Values of band gaps for crystals of three elements

Calculated band gaps are given here for 15 crystals of three elements. The method is G0W0@r2SCAN, and the program is VASP. These calculations start from structures relaxed with PBEsol. The mean atomic mass is taken from the formula, not from the calculations.

| crystal | band gap (eV) | mean atomic mass (u) |
|---|---|---|
| Ga2HgSe2 (C2/m) | 1.91 | 100 |
| NbAlO4 (P2_12_12) | 3.87 | 31 |
| HfSi5N8 (I-4) | 4.82 | 31 |
| Si3Ge3N8 (R3) | 5.01 | 30 |
| ZrMo2O8 (C2/m) | 4.59 | 37 |
| AlAgO2 (I-42d) | 2.44 | 42 |
| Zn3SeS2 (P6_3mc) | 3.07 | 57 |
| Ca2MgO3 (Immm) | 6.43 | 25 |
| NaLi3O4 (C2/m) | 5.63 | 13 |
| LiMgBi (half-Heusler) | 1.43 | 80 |
| Si5GeN8 (I-4) | 5.35 | 23 |
| ScIn3C3 (P6_3/mmc) | 0.99 | 61 |
| ZrSi3O8 (Cmmm) | 5.34 | 25 |
| CsPbBr3 (cubic perovskite) | 2.87 | 116 |
| TiSi3O8 (Cmmm) | 4.21 | 22 |

- In most pairs of crystals, the one with the higher mean atomic mass has the smaller band gap.
- One exception is Si3Ge3N8. Its mean atomic mass of 30 u exceeds the 22 u of TiSi3O8. Its band gap, 5.01 eV, is nevertheless larger than the 4.21 eV of TiSi3O8.
- Of the crystals in the table, Ca2MgO3 has the largest band gap, at 6.43 eV. The smallest band gap belongs to ScIn3C3, at 0.99 eV.